In this table, 21 crystals of three elements appear with their degree of spin polarisation near the Fermi level and mean nearest-neighbour distance. None of the numbers were measured. All were calculated with PBEsol in the unnamed code.

```json
[
  {"crystal": "FeNi3B4", "structure": "Pm", "degree of spin polarisation (%)": 9, "mean nearest-neighbour distance (Å)": 1.9352},
  {"crystal": "TiCr3O6", "structure": "R3", "degree of spin polarisation (%)": 100, "mean nearest-neighbour distance (Å)": 1.9483},
  {"crystal": "TiV3O6", "structure": "R3", "degree of spin polarisation (%)": 38, "mean nearest-neighbour distance (Å)": 1.9501},
  {"crystal": "FePd3B4", "structure": "Pm", "degree of spin polarisation (%)": 14, "mean nearest-neighbour distance (Å)": 1.9958},
  {"crystal": "CaIrO3", "structure": "Cmcm", "degree of spin polarisation (%)": 7, "mean nearest-neighbour distance (Å)": 2.0607},
  {"crystal": "MgFeO2", "structure": "R-3m", "degree of spin polarisation (%)": 100, "mean nearest-neighbour distance (Å)": 2.0944},
  {"crystal": "MgCuO2", "structure": "R-3m", "degree of spin polarisation (%)": 100, "mean nearest-neighbour distance (Å)": 2.0986},
  {"crystal": "SrRuO3", "structure": "cubic perovskite", "degree of spin polarisation (%)": 7, "mean nearest-neighbour distance (Å)": 2.1161},
  {"crystal": "BaRuO3", "structure": "cubic perovskite", "degree of spin polarisation (%)": 4, "mean nearest-neighbour distance (Å)": 2.1500},
  {"crystal": "MnFe2Co", "structure": "P4/mmm", "degree of spin polarisation (%)": 10, "mean nearest-neighbour distance (Å)": 2.4118},
  {"crystal": "MnFeCo6", "structure": "P4/mmm", "degree of spin polarisation (%)": 14, "mean nearest-neighbour distance (Å)": 2.4224},
  {"crystal": "InFe3Cu4", "structure": "Pmmm", "degree of spin polarisation (%)": 69, "mean nearest-neighbour distance (Å)": 2.5053},
  {"crystal": "ZrCo2Pt2", "structure": "I4/mmm", "degree of spin polarisation (%)": 46, "mean nearest-neighbour distance (Å)": 2.5556},
  {"crystal": "Co3Pd3Mo2", "structure": "Pmmm", "degree of spin polarisation (%)": 21, "mean nearest-neighbour distance (Å)": 2.5722},
  {"crystal": "Ta4CoRu", "structure": "P4/mmm", "degree of spin polarisation (%)": 15, "mean nearest-neighbour distance (Å)": 2.5762},
  {"crystal": "Co3Pt3Mo2", "structure": "Pmmm", "degree of spin polarisation (%)": 18, "mean nearest-neighbour distance (Å)": 2.5937},
  {"crystal": "YTi2Si2", "structure": "P-3m1", "degree of spin polarisation (%)": 13, "mean nearest-neighbour distance (Å)": 2.6056},
  {"crystal": "NaVSe2", "structure": "R-3m", "degree of spin polarisation (%)": 100, "mean nearest-neighbour distance (Å)": 2.6490},
  {"crystal": "MnAuSb", "structure": "P4/nmm", "degree of spin polarisation (%)": 8, "mean nearest-neighbour distance (Å)": 2.6571},
  {"crystal": "TaRu2W", "structure": "Heusler", "degree of spin polarisation (%)": 5, "mean nearest-neighbour distance (Å)": 2.6967},
  {"crystal": "K2CoSe2", "structure": "Ibam", "degree of spin polarisation (%)": 99, "mean nearest-neighbour distance (Å)": 2.7314}
]
```

In this table, mean nearest-neighbour distance and degree of spin polarisation near the Fermi level show no clear relation. Similar mean nearest-neighbour distance (2.0986 Å for MgCuO2, 2.1161 Å for SrRuO3) goes here with a clearly different degree of spin polarisation near the Fermi level (100 % and 7 %).